Using PBEsol as implemented in SIESTA 5.4.2, we computed the degree of spin polarisation near the Fermi level and maximum atomic spin moment of 9 crystals that contain tin. The table below summarizes these values. The calculations start from structures that had already been relaxed with PBE. No calculation is needed for the mean atomic mass, which follows from the formula of each crystal.

```json
[
  {"crystal": "Mn3Sn", "structure": "P6_3/mmc", "degree of spin polarisation (%)": 1, "max. spin moment of an atom (μB)": 1.75, "mean atomic mass (u)": 70.88},
  {"crystal": "Mn2FeSnC", "structure": "P4/mmm", "degree of spin polarisation (%)": 12, "max. spin moment of an atom (μB)": 1.40, "mean atomic mass (u)": 59.29},
  {"crystal": "CoAgSnSb", "structure": "Pmn2_1", "degree of spin polarisation (%)": 19, "max. spin moment of an atom (μB)": 0.65, "mean atomic mass (u)": 101.82},
  {"crystal": "Mn2CdFe4Sn", "structure": "R-3m", "degree of spin polarisation (%)": 42, "max. spin moment of an atom (μB)": 2.67, "mean atomic mass (u)": 70.55},
  {"crystal": "In2CuSnO6", "structure": "P-6m2", "degree of spin polarisation (%)": 50, "max. spin moment of an atom (μB)": 0.54, "mean atomic mass (u)": 50.79},
  {"crystal": "Co3Pd3Sn2", "structure": "R-3m", "degree of spin polarisation (%)": 65, "max. spin moment of an atom (μB)": 1.76, "mean atomic mass (u)": 91.68},
  {"crystal": "La2CoSnO6", "structure": "Fm-3m", "degree of spin polarisation (%)": 93, "max. spin moment of an atom (μB)": 2.47, "mean atomic mass (u)": 55.15},
  {"crystal": "Sr2RuSnO6", "structure": "I4/m", "degree of spin polarisation (%)": 99, "max. spin moment of an atom (μB)": 1.36, "mean atomic mass (u)": 49.10},
  {"crystal": "Sr2RuSnO6", "structure": "C2/m", "degree of spin polarisation (%)": 99, "max. spin moment of an atom (μB)": 1.33, "mean atomic mass (u)": 49.10}
]
```

- With an almost equal mean atomic mass, 70.88 u for Mn3Sn and 70.55 u for Mn2CdFe4Sn, the two crystals still differ clearly in their degree of spin polarisation near the Fermi level: 1 % against 42 %.
- As a rule, though not without exceptions, a higher mean atomic mass goes along with a lower degree of spin polarisation near the Fermi level in this set.
- Compare Co3Pd3Sn2 with Mn2FeSnC. The mean atomic mass is higher for Co3Pd3Sn2 (91.68 u against 59.29 u), but the degree of spin polarisation near the Fermi level of Co3Pd3Sn2 is higher (65 % against 12 %).

It should be kept in mind that the calculations say nothing about whether each of these crystals can actually be made, and some are known only on paper.